## Density of states near the Fermi level and work function calculated for films with (110) faces that contain silicon

This table reports the density of states near the Fermi level and work function of 10 films with (110) faces that contain silicon, calculated with r2SCAN using VASP. The geometries used here come from an earlier relaxation with PBEsol.

```
crystal          crystal structure                    film  DOS within 0.2 eV of the Fermi level (states/eV per atom)  work function (eV)
CoNiSi2(110)                Pmc2_1                   8.2 Å                                                        0.4                 4.5
CdCoIrSi(110)                 P4mm                   4.0 Å                                                        0.5                 4.6
VW2Si6(110)                   Immm                   8.8 Å                                                        0.5                 5.1
NiSi2(110)                fluorite                   7.6 Å                                                        0.2                 4.6
TiSiGe(110)                   F222                   8.4 Å                                                        0.5                 4.0
CoSi2(110)                       –  9 Å, Si at the surface                                                        0.5                 4.9
CoNiSiGe(110)                 Pmm2                   6.7 Å                                                        0.7                 4.8
TiVSi4(110)                   F222                   4.0 Å                                                        0.7                 3.9
TiTaSi2Ge2(110)               F222                   8.4 Å                                                        0.6                 4.2
FeCo2Si(110)               Heusler                   5.9 Å                                                        0.5                 4.8
```

With 5.1 eV, VW2Si6(110) shows the largest work function in the table, while the smallest work function, 3.9 eV, belongs to TiVSi4(110). Within this set, the work function does not follow the density of states near the Fermi level in any obvious way. A mean work function of 4.0 eV is found for the 3 entries that contain titanium, while the remaining entries give 4.8 eV.